Calculations with WC, carried out in Quantum ESPRESSO, gave the density of states near the Fermi level, density and volume per atom of 9 crystals of space group P4/mmm shown in the table. The mean atomic mass column was determined from the composition alone and did not depend on the calculations.

```json
[
  {"crystal": "CaCuO2", "DOS within 0.2 eV of the Fermi level (states/eV per atom)": 0.2, "mean atomic mass (u)": 34, "density (g/cm³)": 4.9, "volume per atom (Å³)": 11.512},
  {"crystal": "GaBiN2", "DOS within 0.2 eV of the Fermi level (states/eV per atom)": 0.3, "mean atomic mass (u)": 77, "density (g/cm³)": 9.3, "volume per atom (Å³)": 13.633},
  {"crystal": "TaRuPb2O6", "DOS within 0.2 eV of the Fermi level (states/eV per atom)": 0.3, "mean atomic mass (u)": 79, "density (g/cm³)": 10.3, "volume per atom (Å³)": 12.745},
  {"crystal": "GaAlP2", "DOS within 0.2 eV of the Fermi level (states/eV per atom)": 0.5, "mean atomic mass (u)": 40, "density (g/cm³)": 4.0, "volume per atom (Å³)": 16.347},
  {"crystal": "GaAlAs2", "DOS within 0.2 eV of the Fermi level (states/eV per atom)": 0.5, "mean atomic mass (u)": 62, "density (g/cm³)": 5.5, "volume per atom (Å³)": 18.530},
  {"crystal": "GaAlSb2", "DOS within 0.2 eV of the Fermi level (states/eV per atom)": 0.5, "mean atomic mass (u)": 85, "density (g/cm³)": 6.1, "volume per atom (Å³)": 23.208},
  {"crystal": "SnPb", "DOS within 0.2 eV of the Fermi level (states/eV per atom)": 0.6, "mean atomic mass (u)": 163, "density (g/cm³)": 9.0, "volume per atom (Å³)": 30.061},
  {"crystal": "NbRu", "DOS within 0.2 eV of the Fermi level (states/eV per atom)": 1.2, "mean atomic mass (u)": 97, "density (g/cm³)": 10.4, "volume per atom (Å³)": 15.559},
  {"crystal": "NiRu", "DOS within 0.2 eV of the Fermi level (states/eV per atom)": 1.3, "mean atomic mass (u)": 80, "density (g/cm³)": 11.1, "volume per atom (Å³)": 11.990}
]
```

With 1.3 states/eV per atom, NiRu showed the highest density of states near the Fermi level of all entries. At the other end, the density of states near the Fermi level of CaCuO2 was 0.2 states/eV per atom. In most cases, a higher density of states near the Fermi level was accompanied by a higher mean atomic mass. Compared with TaRuPb2O6, GaAlP2 had a higher density of states near the Fermi level (0.5 states/eV per atom against 0.3 states/eV per atom) but a lower mean atomic mass (40 u against 79 u), contrary to the trend. Another exception concerned NiRu and SnPb. The density of states near the Fermi level of NiRu, 1.3 states/eV per atom, was higher than the 0.6 states/eV per atom of SnPb, whereas its mean atomic mass, 80 u, was lower than the 163 u found for SnPb. For the 3 crystals that contain ruthenium, the density of states near the Fermi level averaged 0.9 states/eV per atom. The other crystals averaged 0.4 states/eV per atom.